Median optical transition energy and reflectance at 589 nm across crystals of three elements

For 6 crystals of three elements I calculated the median optical transition energy and reflectance at 589 nm with r2SCAN, using VASP. The results are in the table below. Before these calculations, the structures had been relaxed with PBEsol. I took the mean atomic mass straight from the formula, not from the calculations.

```
crystal	structure	median optical transition energy (eV)	reflectance at 589 nm (%)	mean atomic mass (u)
Ge4Te3Se	Pm	1.4	68.01	94.0
CuInS2	I-42d	4.3	29.23	60.6
NaHS	Pmc2_1	8.2	6.71	18.7
KHS	Pmc2_1	8.9	5.30	24.1
LaLuO3	Pnma	9.0	13.20	72.4
LuYO3	Pnma	9.3	12.29	62.4
```

Crystals with a higher reflectance at 589 nm mostly have a higher mean atomic mass as well, though not in every case. One case against the trend: for CuInS2 the reflectance at 589 nm is 29.23 % and the mean atomic mass is 60.6 u, for LaLuO3 the reflectance at 589 nm is 13.20 % and the mean atomic mass is 72.4 u. The higher reflectance at 589 nm here comes with the lower mean atomic mass.